## Computed minimum direct gap, density and volume per atom for crystals that contain oxygen

Calculations with rSCAN in VASP give the minimum direct gap, density and volume per atom of 19 crystals that contain oxygen, collected in the table. Unlike the other columns, the mean atomic mass comes directly from the formula, not from the calculations.

```
crystal            structure  mean atomic mass (u)  minimum direct gap (eV)  density (g/cm³)  volume per atom (Å³)
Sc2SnPbO6                R-3                    51                    3.786            6.016                 14.13
SiPbO4                   I-4                    50                    2.641            4.648                 17.82
Ba4PbO5                 I4/m                    84                    2.900            6.821                 20.36
YScTa2O8                  P2                    52                    4.704            7.084                 12.18
GeSnO3      cubic perovskite                    48                    2.729            6.161                 12.90
Ba4SrO5                 I4/m                    72                    2.499            5.842                 20.38
LiCoO2                P6_3mc                    24                    1.866            5.086                  7.99
Lu2O3                  P-3m1                    80                    4.489           10.368                 12.75
Hf2TiO6                 Immm                    56                    2.065            9.111                 10.14
Ba4CdO5                 I4/m                    74                    2.638            6.338                 19.43
HfTiPb2O6               Pmm2                    74                    2.636            9.154                 13.36
Ba2SrHf3O9            P4/mmm                    69                    4.474            8.130                 14.18
SrTiO3      cubic perovskite                    37                    2.584            5.107                 11.93
Sc2GaInO6              P-6m2                    37                    3.137            5.119                 12.02
BaTiO3                   R3m                    47                    3.157            5.917                 13.09
NbVAg2O6               Fm-3m                    46                    0.590            6.522                 11.60
SrSnO3      cubic perovskite                    51                    3.031            6.307                 13.39
Ag2O                   Pn-3m                    77                    0.241            7.178                 17.87
BeO              zinc blende                    13                    8.566            3.049                  6.81
```

In most cases, the volume per atom is larger where the mean atomic mass is higher. Compared with SiPbO4, Lu2O3 has a higher mean atomic mass, 80 u against 50 u, and nevertheless a smaller volume per atom, 12.75 Å³ against 17.82 Å³. With 20.38 Å³, Ba4SrO5 shows the largest volume per atom. BeO shows the smallest, with 6.81 Å³. Averaged over the 5 crystals that contain barium, the volume per atom is 17.49 Å³. The remaining crystals average 12.49 Å³.